Calculated band gap, ionisation energy and electron affinity for films that contain barium

I ran PBEsol calculations in GPAW on 20 films that contain barium, and the table below collects their band gap, ionisation energy and electron affinity.

```
crystal          crystal structure                    film  band gap (eV)  ionisation energy (eV)  electron affinity (eV)
BaSrO2(110)                 P4/mmm                  10.7 Å           2.05                    3.09                   1.034
BaAgAs(11-20)             P6_3/mmc                   9.1 Å           0.45                    3.41                   2.960
BaSbBr(010)                   Fdd2                   5.1 Å           0.93                    3.66                   2.732
Ba2PtH6(110)                  Cmce                   8.2 Å           1.96                    3.75                   1.790
Ba2PbSe3(001)                    –  9 Å, Ba at the surface           1.20                    3.75                   2.551
BaCd2Sb2(10-11)              P-3m1                   7.3 Å           0.60                    3.79                   3.191
BaSnS2(010)                 P2_1/c                   6.0 Å           1.96                    3.95                   1.995
Ba2HF3(11-20)                  R3m                   8.7 Å           3.34                    4.06                   0.722
BaZn2As2(101)               I4/mmm                   7.8 Å           0.57                    4.47                   3.899
Ba2ZrS4(100)                I4/mmm                   9.9 Å           1.25                    4.60                   3.343
BaIF(100)                   P4/nmm                   6.9 Å           3.25                    4.82                   1.574
BaBiBrO2(100)                 I4mm                   8.1 Å           2.07                    4.90                   2.834
Ba2LaSbO6(010)                C2/m                   9.1 Å           2.04                    5.07                   3.031
BaAg2SnSe4(010)               I222                  11.1 Å           0.93                    5.09                   4.167
BaLaHfBiO6(001)                  –  9 Å, Bi at the surface           2.82                    5.30                   2.486
BaZrS3(11-20)                 P3m1                   4.5 Å           2.58                    5.42                   2.836
BaMoS4(001)                 I4_1/a                  16.2 Å           1.05                    5.70                   4.652
CsBaI3(010)                   Pnma                  10.5 Å           3.62                    5.80                   2.182
BaCl2(010)                    Pnma                   7.0 Å           5.17                    7.06                   1.896
BaSrCl4(101)                P4/mmm                  12.3 Å           5.15                    7.12                   1.969
```

Crystals with a larger band gap mostly have a smaller electron affinity, though not in every case. CsBaI3(010) and BaSrO2(110) do not fit the tendency. With 3.62 eV against 2.05 eV, CsBaI3(010) has the larger band gap, while its electron affinity of 2.182 eV is larger than the 1.034 eV of BaSrO2(110). A second exception: BaLaHfBiO6(001) has the larger band gap (2.82 eV against 1.96 eV for Ba2PtH6(110)), yet its electron affinity is larger (2.486 eV against 1.790 eV). BaSrO2(110) and BaBiBrO2(100) have nearly the same band gap (2.05 eV and 2.07 eV), but clearly different electron affinities: 1.034 eV and 2.834 eV.